# Calculated change in volume per atom and density of states near the Fermi level of point defects in crystals that contain germanium

For 14 point defects in crystals that contain germanium, the change in volume per atom and density of states near the Fermi level were calculated in the unnamed plane-wave code at the r2SCAN level and are listed below.

| crystal | crystal structure | defect | change in volume (%) | DOS within 0.4 eV of the Fermi level (states/eV per atom) |
|---|---|---|---|---|
| TiSiGe | Fdd2 | 25% Zr | 4.36 | 0.329 |
| Cu2GeS3 | Imm2 | Cd-doped, cell of 30 atoms | 3.21 | 0.128 |
| Ge3Sn5 | P-43m | As-doped, cell of 32 atoms | 0.89 | 0.117 |
| Fe2CoGe | F-43m | Ru-doped, cell of 32 atoms | 1.34 | 0.620 |
| Hf3Ge2 | P4/mbm | Mo-doped, cell of 30 atoms | -1.34 | 0.531 |
| Pt2SiGe | Pm | 12.5% Sb | 1.78 | 0.272 |
| GeSn6C5 | P3m1 | Al-doped, cell of 36 atoms | -1.74 | 0.071 |
| Pd2Pt2Si3Ge | Pm | 16.7% Bi, −1.6% biaxial strain in the (001) plane | 9.61 | 0.348 |
| Ni4Si3Ge | R3 | Al-doped, cell of 32 atoms | -0.69 | 0.336 |
| ZrTiSiGe | Pm | 25% Al | 1.39 | 0.400 |
| Ti4Si3Ge | Fmmm | 16.7% As | 3.23 | 0.550 |
| Y3Ge5 | P-62c | Ca-doped, cell of 32 atoms | 0.50 | 0.319 |
| TiWSiGe | Pmm2 | Nb-doped, cell of 32 atoms | 0.74 | 0.429 |
| Si9GeC2 | Cm | Al-doped, cell of 24 atoms | 0.39 | 0.115 |

Change in volume per atom ranges from -1.74 % for Al-doped GeSn6C5 up to 9.61 % for Pd2Pt2Si3Ge with 16.7% Bi. No clear relation between change in volume per atom and density of states near the Fermi level shows up in this table. Close in change in volume per atom (3.21 % vs. 3.23 %), Cd-doped Cu2GeS3 and Ti4Si3Ge with 16.7% As still differ clearly in density of states near the Fermi level: 0.128 states/eV per atom against 0.550 states/eV per atom.